Listed below are 9 carbon interstitials with their defect formation energy and density of states near the Fermi level. The values were calculated in Quantum ESPRESSO 7.5 at the PBEsol level.

| crystal | crystal structure | defect | defect formation energy (eV) | DOS within 0.4 eV of the Fermi level (states/eV per atom) |
|---|---|---|---|---|
| Ta | bcc | C interstitial, cell of 33 atoms | -0.926 | 1.1 |
| MoB2 | P6/mmm | C interstitial, cell of 25 atoms | 4.854 | 0.4 |
| NbN | WC type | C interstitial, cell of 37 atoms | 5.294 | 0.2 |
| Sr2TiNbO6 | P4/mmm | C interstitial, cell of 31 atoms | 4.296 | 0.2 |
| ScTaB4 | Pmmm | C interstitial, cell of 25 atoms | 5.658 | 0.2 |
| RuO2 | P4_2/mnm | C interstitial, cell of 25 atoms | 3.365 | 0.6 |
| HfTiNbC3 | P3m1 | C interstitial, cell of 25 atoms | 4.222 | 0.3 |
| ZrTiSiGe | Pm | C interstitial, cell of 33 atoms | 1.669 | 0.4 |
| TiNbB4 | P6/mmm | C interstitial, cell of 25 atoms | 5.879 | 0.2 |

Crystals with a higher defect formation energy mostly had a lower density of states near the Fermi level. One counterexample was the C interstitial in MoB2, whose defect formation energy of 4.854 eV was higher than that of the C interstitial in HfTiNbC3, at 4.222 eV. Its density of states near the Fermi level, 0.4 states/eV per atom, was nevertheless higher than the 0.3 states/eV per atom found for the C interstitial in HfTiNbC3. The defects carried no charge. Their energies referred to exchange of atoms with the pure elements.